The table below lists the density of states near the Fermi level, degree of spin polarisation near the Fermi level and maximum atomic spin moment of 8 crystals that contain copper, as calculated with revPBE in FLEUR MaX-R8.1. All structures were relaxed beforehand with PBEsol, and these geometries were kept for the present calculations. The column of mean atomic mass is given for reference and follows from the formula alone.

```
crystal            DOS within 0.2 eV of the Fermi level (states/eV per atom)  mean atomic mass (u)  degree of spin polarisation (%)  max. spin moment of an atom (μB)
MnCuCl4 (Cmmm)                                                           0.5                    43                              100                               4.1
FeCuCl4 (Cmmm)                                                           0.7                    44                                2                               3.7
NiCuCl4 (Cmmm)                                                           0.5                    44                               86                               1.2
FeCu2GeS4 (I-42m)                                                        0.2                    48                               35                               3.0
HfVCu2O4 (P4/mmm)                                                        0.3                    53                               30                               2.1
Co2NiCu2 (R3m)                                                           0.7                    61                               54                               1.7
CoCu (Pmmn)                                                              0.9                    61                               62                               1.6
NiCu2Ru (P4/mmm)                                                         1.4                    72                               47                               0.7
```

Of the crystals listed, MnCuCl4 has the highest degree of spin polarisation near the Fermi level, 100 %, and FeCuCl4 has the lowest degree of spin polarisation near the Fermi level, 2 %. When the degree of spin polarisation near the Fermi level is compared with the mean atomic mass across the table, no systematic trend emerges.